Each row is one of 8 crystals of space group R-3c that contain fluorine. The columns give the band gap, lattice parameter a and density. These were calculated in VASP 6.6.1 with r2SCAN.

| crystal | band gap (eV) | a (Å) | density (g/cm³) |
|---|---|---|---|
| KBe2BO3F2 | 6.98 | 4.4302 | 2.450 |
| NiF3 | 0.00 | 4.7698 | 4.535 |
| AlF3 | 9.10 | 4.8735 | 3.260 |
| CrF3 | 2.26 | 4.8947 | 3.935 |
| CoF3 | 0.00 | 4.9238 | 4.157 |
| GaF3 | 6.09 | 4.9266 | 4.563 |
| PdF3 | 0.00 | 5.0433 | 5.196 |
| InF3 | 5.07 | 5.2459 | 4.884 |

The lattice parameter a and the density tend to rise together. A larger lattice parameter a mostly goes with a higher density. CrF3 is an exception. Its lattice parameter a is larger than that of NiF3 (4.8947 Å against 4.7698 Å). But its density is lower: 3.935 g/cm³ against 4.535 g/cm³.